Band gap, volume per atom and density for a set of crystals that contain lithium

Below are calculated band gap, volume per atom and density for 6 crystals that contain lithium. The calculations used RPBE and ran in Quantum ESPRESSO 7.5.

\begin{tabular}{lrrrr}
\hline
crystal & structure & band gap (eV) & volume per atom (Å³) & density (g/cm³) \\
\hline
LiTaO3 & R3c & 3.774 & 11.113 & 7.0 \\
Li2TaSbO6 & P4/m & 1.600 & 11.730 & 5.8 \\
Li2AgSn & Heusler & 0.000 & 18.222 & 5.5 \\
Li2TaNbO6 & P4/m & 2.098 & 11.751 & 5.4 \\
Li2IBr & P4/mmm & 4.410 & 25.827 & 3.5 \\
LiAlSe2 & I-42d & 2.983 & 24.570 & 3.2 \\
\hline
\end{tabular}

At the top for density stands LiTaO3, with 7.0 g/cm³. At the bottom stands LiAlSe2, with 3.2 g/cm³. There is a clear trend. A higher density tends to come with a smaller volume per atom. A few crystals may break it.

Li2AgSn and Li2TaNbO6 go against the trend. The density is 5.5 g/cm³ for Li2AgSn and 5.4 g/cm³ for Li2TaNbO6. But the volume per atom is 18.222 Å³ for Li2AgSn and 11.751 Å³ for Li2TaNbO6, so it is larger for Li2AgSn. Here is how density works. Mean atomic mass goes on top, volume per atom on the bottom. With u and Å³ as units, the ratio times 1.6605 is the density in g/cm³. Split the table in two. The 3 crystals that contain oxygen average 6.1 g/cm³ in density, the rest 4.1 g/cm³. By density, Li2AgSn and Li2TaNbO6 are almost twins, at 5.5 g/cm³ and 5.4 g/cm³. By volume per atom they are not. It is 18.222 Å³ for Li2AgSn and 11.751 Å³ for Li2TaNbO6. Volumes from RPBE tend to be a little too large. As a result, the densities come out slightly low.